The table below lists the formation energy, volume per atom, density and effective electron mass of 10 crystals that contain indium, all calculated with PBE in VASP 6.6.1.

| crystal | formation energy (eV/atom) | volume per atom (Å³) | density (g/cm³) | electron mass (mₑ) |
|---|---|---|---|---|
| Zn2AlGaIn2O8 (C2/m) | -1.8077 | 11.776 | 5.89 | 0.22 |
| Y2ScInN4 (R3m) | -1.2344 | 13.496 | 6.05 | 0.39 |
| ScAl2InN4 (P1) | -1.0334 | 12.704 | 4.41 | 0.30 |
| YScAlInN4 (Pm) | -0.9931 | 12.518 | 5.50 | 0.40 |
| Sc2Al2GaInN6 (Amm2) | -0.8550 | 10.640 | 5.36 | 0.31 |
| Al3Ga2InN6 (P3m1) | -0.7816 | 11.861 | 4.89 | 0.22 |
| AlGa2InS6 (R3) | -0.6174 | 19.449 | 4.04 | 0.09 |
| GaInTl2Se4 (I-42m) | -0.5448 | 28.755 | 6.56 | 0.39 |
| AlIn3As2P2 (P1) | -0.3055 | 26.347 | 4.59 | 0.04 |
| GaInP2 (Cm) | -0.2927 | 23.563 | 4.34 | 0.07 |

- Among these crystals, GaInTl2Se4 has the highest density, at 6.56 g/cm³, while AlGa2InS6 has the lowest, at 4.04 g/cm³.
- A larger effective electron mass generally goes along with a higher density in this set.
- Not every pair follows this pattern. Although Sc2Al2GaInN6 has a larger effective electron mass than Zn2AlGaIn2O8, 0.31 mₑ versus 0.22 mₑ, its density of 5.36 g/cm³ is lower than that of Zn2AlGaIn2O8, which is 5.89 g/cm³.
- The comparison of AlGa2InS6 with AlIn3As2P2 gives a further case of this kind. With an effective electron mass of 0.09 mₑ, AlGa2InS6 lies above AlIn3As2P2 at 0.04 mₑ, and still its density (4.04 g/cm³) is lower than that of AlIn3As2P2 (4.59 g/cm³).